**Calculated minimum optical phonon frequency, density and maximum zone-centre phonon frequency without LO shift for crystals that contain magnesium**

The table below lists the minimum optical phonon frequency, density and maximum zone-centre phonon frequency without LO shift of 14 crystals that contain magnesium, all calculated with PBEsol in VASP 6.6.1.

| crystal | structure | min. optical phonon at Γ (cm⁻¹) | density (g/cm³) | max. phonon at Γ, no LO shift (cm⁻¹) |
|---|---|---|---|---|
| Li2Mg | cubic Laves | 84 | 1.08 | 497.00 |
| MgCdHg3Se5 | Imm2 | 21 | 6.66 | 282.96 |
| MgHg4Se5 | I-4m2 | 19 | 7.14 | 280.34 |
| Mg2TiGeO6 | C2/m | -91 | 4.68 | 709.21 |
| Y3Mg2Zn | P-3m1 | 67 | 4.25 | 241.47 |
| MgSnO2 | R-3m | -77 | 5.81 | 472.36 |
| Li3Mg | Fm-3m | 223 | 0.94 | 338.54 |
| MgAlGaO4 | Imma | 152 | 4.40 | 709.33 |
| MgZnNF | P3m1 | 61 | 3.76 | 646.12 |
| Mg6HgO7 | I4/mmm | -134 | 5.23 | 668.29 |
| MgSc4CdO8 | F-43m | 124 | 4.24 | 644.47 |
| Mg2Sn | antifluorite | 191 | 3.63 | 216.74 |
| MgHgO2 | P3m1 | 40 | 7.41 | 568.58 |
| MgPb3Te2Se2 | R3m | 39 | 7.61 | 209.68 |

No crystal in the table exceeds MgPb3Te2Se2 in density (7.61 g/cm³), and none falls below Li3Mg (0.94 g/cm³). Crystals with a higher density mostly have a lower minimum optical phonon frequency, although this is a tendency rather than a strict rule. MgHgO2 and Mg2TiGeO6 go against this. The density is higher for MgHgO2 (7.41 g/cm³) than for Mg2TiGeO6 (4.68 g/cm³), whereas the minimum optical phonon frequency of MgHgO2, 40 cm⁻¹, is higher than that of Mg2TiGeO6, -91 cm⁻¹. The 3 crystals that contain selenium have a mean density of 7.14 g/cm³, the others one of 4.13 g/cm³. A frequency printed with a minus sign in this table is not a real negative frequency. It marks an imaginary one, and that is the sign that the structure is unstable in this form.